**Table: density, formation energy and mean nearest-neighbour distance for crystals that contain tin**

This page gives calculated density, formation energy and mean nearest-neighbour distance for 14 crystals that contain tin. The calculations were done in the unnamed plane-wave code at the r2SCAN+SOC level. The mean atomic mass is simply derived from the formula, so it does not depend on the calculations.

| crystal | density (g/cm³) | formation energy (eV/atom) | mean atomic mass (u) | mean nearest-neighbour distance (Å) |
|---|---|---|---|---|
| CdHgSnSe3 (P3m1) | 5.8 | -0.37 | 111.4 | 2.69 |
| CaLiSn (P-6m2) | 3.7 | -0.64 | 55.2 | 2.98 |
| GeSn (wurtzite) | 5.5 | 0.05 | 95.7 | 2.65 |
| RuSn2 (I4/mcm) | 9.6 | -0.09 | 112.8 | 2.79 |
| GaSn (wurtzite) | 5.5 | 0.17 | 94.2 | 2.62 |
| Sn6Te5Se (C2/m) | 6.3 | -0.27 | 119.1 | 3.10 |
| Ti3Sn (P6_3/mmc) | 6.1 | -0.33 | 65.6 | 2.91 |
| CdAg2SnTe4 (I-42m) | 5.8 | -0.26 | 119.7 | 2.79 |
| CdCu2SnTe4 (Aem2) | 5.9 | -0.21 | 108.6 | 2.62 |
| AuPd2Sn (P4/mmm) | 13.0 | -0.32 | 132.1 | 2.81 |
| Si11Sn (P3m1) | 2.8 | 0.06 | 35.6 | 2.37 |
| Sn2TeS3 (R-3m) | 4.8 | -0.39 | 76.9 | 2.65 |
| Si2SnPb5 (P3m1) | 7.2 | 0.27 | 151.4 | 2.72 |
| Y3Mg2Sn (P-3m1) | 4.5 | -0.40 | 72.3 | 3.19 |

There is a rough trend that the mean atomic mass is higher where the density is higher. Ti3Sn and GeSn do not follow this. The density of Ti3Sn is higher (6.1 g/cm³ versus 5.5 g/cm³), but its mean atomic mass of 65.6 u is lower than the 95.7 u of GeSn.

Why is GeSn less dense than Ti3Sn when its atoms are heavier? They take up more room, at 28.73 Å³ per atom against 17.82 Å³, and that more than offsets the extra mass. RuSn2 and CdAg2SnTe4 are a further case. With a density of 9.6 g/cm³ against 5.8 g/cm³, RuSn2 has the higher density, and still its mean atomic mass is lower: 112.8 u for RuSn2, 119.7 u for CdAg2SnTe4. With a volume per atom of 34.01 Å³ against 19.57 Å³ for RuSn2, the atoms of CdAg2SnTe4 are spread out enough to make it the less dense of the two, despite their higher mass. The density ranges from 2.8 g/cm³ for Si11Sn up to 13.0 g/cm³ for AuPd2Sn.